### Substitution energy and maximum gap near the Fermi level for a set of point defects in crystals that contain silicon

The substitution energy and maximum gap near the Fermi level of 11 point defects in crystals that contain silicon are collected here. Each value is the result of a calculation with PBE in VASP 6.6.1.

| crystal | crystal structure | defect | substitution energy (eV) | max. gap near the Fermi level (eV) |
|---|---|---|---|---|
| Si3PbC4 | P3m1 | Ta-doped, cell of 32 atoms | -3.753 | 0.8 |
| Si5Ge7 | P3m1 | Al-doped, cell of 36 atoms | 0.223 | 0.2 |
| Si5Ge | P3m1 | Al-doped, cell of 36 atoms | 0.639 | 0.3 |
| WSiO4 | I-4m2 | Sb-doped, cell of 24 atoms | 0.731 | 0.9 |
| SiGeO4 | P-42_1m | Sn-doped, cell of 24 atoms | 0.841 | 2.3 |
| Si3Ge2 | R-3m | Sb-doped, cell of 30 atoms | 1.002 | 0.4 |
| SiC | R-3m | Ga-doped, cell of 28 atoms | 1.374 | 0.2 |
| ZrSiO4 | I-4m2 | Ta-doped, −3.6% biaxial strain in the (001) plane, cell of 30 atoms | 3.071 | 3.0 |
| LuScSi2O7 | C2 | Ca-doped, cell of 44 atoms | 3.503 | 4.6 |
| SiO2 | P6_322 | F-doped, cell of 36 atoms | 3.703 | 4.5 |
| LiSi2N3 | Cmc2_1 | Ga-doped, cell of 36 atoms | 3.830 | 4.8 |

There is a broad trend in the table. A higher substitution energy tends to go with a larger maximum gap near the Fermi level, though not in every case. Not every crystal fits. Ga-doped SiC has the higher substitution energy (1.374 eV, against -3.753 eV for Ta-doped Si3PbC4) but the smaller maximum gap near the Fermi level (0.2 eV, against 0.8 eV). The substitution energy ranges from -3.753 eV for Ta-doped Si3PbC4 to 3.830 eV for Ga-doped LiSi2N3.